For 12 crystals of space group R3, the minimum direct gap, electronic permittivity and static permittivity were calculated with PBEsol in the unnamed code and are given below.

```
crystal    minimum direct gap (eV)  electronic relative permittivity  static relative permittivity
Mg6Se5S                        2.6                             4.670                          7.27
Zn6Se5S                        1.4                             7.056                          9.85
AlGa5N6                        2.2                             5.629                         10.11
ScGa5N6                        2.2                             6.137                         11.31
YIn3O6                         2.1                             4.758                         13.86
ScIn3O6                        2.3                             4.886                         14.75
Sc2AlInO6                      3.8                             4.488                         16.21
MgSc2HfO6                      4.6                             4.429                         17.66
HfZn2SnO6                      2.5                             4.823                         17.84
HfZn2SiO6                      3.4                             4.554                         28.17
NaZr2BiO6                      3.3                             5.271                         33.57
LiTa2AgO6                      2.3                             5.875                         60.10
```

The minimum direct gap ranges from 1.4 eV for Zn6Se5S to 4.6 eV for MgSc2HfO6. Across the table, the minimum direct gap largely falls as the electronic permittivity rises. Compare LiTa2AgO6 and YIn3O6: electronic permittivity 5.875 and 4.758, minimum direct gap 2.3 eV and 2.1 eV. Despite the higher electronic permittivity, LiTa2AgO6 has the larger minimum direct gap. Averaged over the 3 crystals that contain hafnium, the minimum direct gap is 3.5 eV, against 2.5 eV for the rest.